# Computed outward shift of the neighbours and maximum shift of a host atom for point defects in crystals that contain phosphorus

For 8 point defects in crystals that contain phosphorus, the table gives the outward shift of the neighbours and maximum shift of a host atom as obtained from PET-OMat-S calculations carried out with UPET.

```
crystal,crystal structure,defect,mean outward shift of neighbours (Å),max. shift of a host atom (Å)
In2SbP,P3m1,"In vacancy (next to 3 P and 1 Sb), cell of 35 atoms",-0.2,0.493
Ga6Sb2As3P,Cm,"Ga vacancy (next to 1 As, 2 P and 1 Sb), cell of 23 atoms",-0.2,0.549
In3AsP2,P3m1,"As vacancy, cell of 23 atoms",-0.2,0.205
Al2In3As2P3,R3m,"In vacancy (site 2 of 3), cell of 29 atoms",-0.4,0.520
Ti5Ni4P4,I4/m,"Ti vacancy (4-fold site), cell of 25 atoms",0.0,0.031
AlIn4As2P3,R3m,"P vacancy (next to 4 In), cell of 29 atoms",-0.2,0.379
Al4AsP3,P-4m2,"P-on-Al antisite (next to 4 P), +1.5% biaxial strain in the (001) plane, cell of 32 atoms",0.0,0.029
Ga3In3AsP5,P3m1,"P vacancy (site 4 of 5), cell of 35 atoms",-0.2,0.306
```

The maximum shift of a host atom ranges from 0.029 Å for the P-on-Al antisite in Al4AsP3 to 0.549 Å for the Ga vacancy in Ga6Sb2As3P. As a rule, though not always, a crystal with a larger maximum shift of a host atom has a smaller outward shift of the neighbours. The Ga vacancy in Ga6Sb2As3P and the In vacancy in Al2In3As2P3 show that the rule can fail. The maximum shift of a host atom is larger for the Ga vacancy in Ga6Sb2As3P (0.549 Å) than for the In vacancy in Al2In3As2P3 (0.520 Å), whereas the outward shift of the neighbours is larger for the Ga vacancy in Ga6Sb2As3P (-0.2 Å) than for the In vacancy in Al2In3As2P3 (-0.4 Å). Taking the 5 crystals that contain indium as one group and the rest as another, the mean maximum shift of a host atom comes to 0.381 Å and 0.203 Å.